The density, minimum optical phonon frequency and mean nearest-neighbour distance of crystals that contain phosphorus

The values in the table below are the density, minimum optical phonon frequency and mean nearest-neighbour distance of 6 crystals that contain phosphorus, calculated with AM05 using SIESTA. Unlike the other columns, the mean atomic mass was not calculated but simply taken from the formula.

| crystal | structure | mean atomic mass (u) | density (g/cm³) | min. optical phonon at Γ (cm⁻¹) | mean nearest-neighbour distance (Å) |
|---|---|---|---|---|---|
| InB3P4 | P-43m | 33.89 | 3.795 | 129.11 | 2.10 |
| MgSiP2 | P3m1 | 28.58 | 2.196 | 74.29 | 2.29 |
| MgZnPI | P3m1 | 61.89 | 3.653 | 62.17 | 2.45 |
| Li3LaAsP | P3m1 | 44.27 | 4.015 | 105.13 | 2.66 |
| CsMg4As2P | P4/mmm | 51.37 | 3.235 | 44.39 | 2.80 |
| BaPbPI | Pmm2 | 125.60 | 4.406 | -32.64 | 2.98 |

InB3P4 comes out with the highest minimum optical phonon frequency in the table (129.11 cm⁻¹), and BaPbPI with the lowest minimum optical phonon frequency (-32.64 cm⁻¹). The minimum optical phonon frequency and the mean nearest-neighbour distance broadly run against each other here, so that a higher minimum optical phonon frequency usually comes with a smaller mean nearest-neighbour distance. Not every pair fits, though. Li3LaAsP has a minimum optical phonon frequency of 105.13 cm⁻¹ and MgSiP2 one of 74.29 cm⁻¹, so Li3LaAsP is the one with the higher minimum optical phonon frequency, and still its mean nearest-neighbour distance of 2.66 Å is larger than the 2.29 Å of MgSiP2. When you go through the phonon frequencies in the table, keep in mind that a negative number marks an imaginary mode, which means this form of the structure is not stable.